## Mean nearest-neighbour distance and density of crystals of space group P4/mmm

We calculated the mean nearest-neighbour distance and density of 6 crystals of space group P4/mmm with r2SCAN, running the calculations in GPAW. The table gathers the results.

| crystal | mean nearest-neighbour distance (Å) | density (g/cm³) |
|---|---|---|
| Sr3Zr2SnO9 | 2.21 | 5.631 |
| MgCdS2 | 2.67 | 4.361 |
| SrCdF4 | 2.39 | 5.251 |
| RbWP2F | 2.50 | 5.814 |
| SrCaAsBr | 3.06 | 3.964 |
| BaTaPO2 | 2.34 | 7.330 |

Start by finding the ends of the range. SrCaAsBr has the largest mean nearest-neighbour distance in the table, 3.06 Å, and Sr3Zr2SnO9 has the smallest mean nearest-neighbour distance, 2.21 Å. There is a tendency here, though not a strict law. A larger mean nearest-neighbour distance generally goes with a lower density. RbWP2F and Sr3Zr2SnO9 run against this tendency. RbWP2F has the larger mean nearest-neighbour distance of the two (2.50 Å and 2.21 Å), while its density is higher (5.814 g/cm³ and 5.631 g/cm³). These calculations do not settle whether all of the crystals can be made. Some of them have so far only been studied on paper.